**Calculated band gaps of crystals that contain indium**

Below are 15 crystals that contain indium. Their band gaps were calculated with revPBE+D3(BJ). The program was GPAW 26.7.0. Structure relaxation was done separately, with PBE. The mean atomic mass comes from the formula alone. No calculation was needed for it.

\begin{tabular}{lrrr}
\hline
crystal & structure & mean atomic mass (u) & band gap (eV) \\
\hline
InSb & zinc blende & 118.29 & 0.000 \\
In2O & Pn-3m & 81.88 & 0.000 \\
Ga2In4As4PN & C222 & 78.62 & 0.000 \\
Al2GaInSe6 & R3 & 71.23 & 0.000 \\
GaIn2As2P & I-4m2 & 80.03 & 0.000 \\
GaIn2Sb3 & C222\_1 & 110.77 & 0.000 \\
GaIn3Sb3P & Pmm2 & 101.30 & 0.000 \\
In4AsP3 & Amm2 & 78.39 & 0.226 \\
GaInAsP & R3m & 72.61 & 0.264 \\
Ga2In2AsP3 & Amm2 & 67.12 & 0.515 \\
InP & wurtzite & 72.90 & 0.601 \\
AlInCu2O4 & P-3m1 & 41.61 & 0.630 \\
AlInCu2S4 & P-3m1 & 49.64 & 1.264 \\
Al2In2AsP3 & Amm2 & 56.43 & 1.318 \\
Al2GaInN4 & P-42m & 36.82 & 1.819 \\
\hline
\end{tabular}

Crystals with a higher mean atomic mass mostly have a smaller band gap. An exception is In4AsP3. Its mean atomic mass of 78.39 u is higher than the 71.23 u of Al2GaInSe6. Its band gap of 0.226 eV is larger than the 0.000 eV of Al2GaInSe6. Al2In2AsP3 and AlInCu2O4 are another exception. Al2In2AsP3 has the higher mean atomic mass, with 56.43 u against 41.61 u. Yet its band gap of 1.318 eV is larger than that of AlInCu2O4, which is 0.630 eV. Take the 5 crystals that contain aluminium. Their band gaps average 1.006 eV. The remaining crystals average 0.161 eV.

Measured band gaps are usually larger than those calculated with revPBE+D3(BJ). Whether all of these crystals can be made is not answered by such calculations. Some of them have only been studied on paper.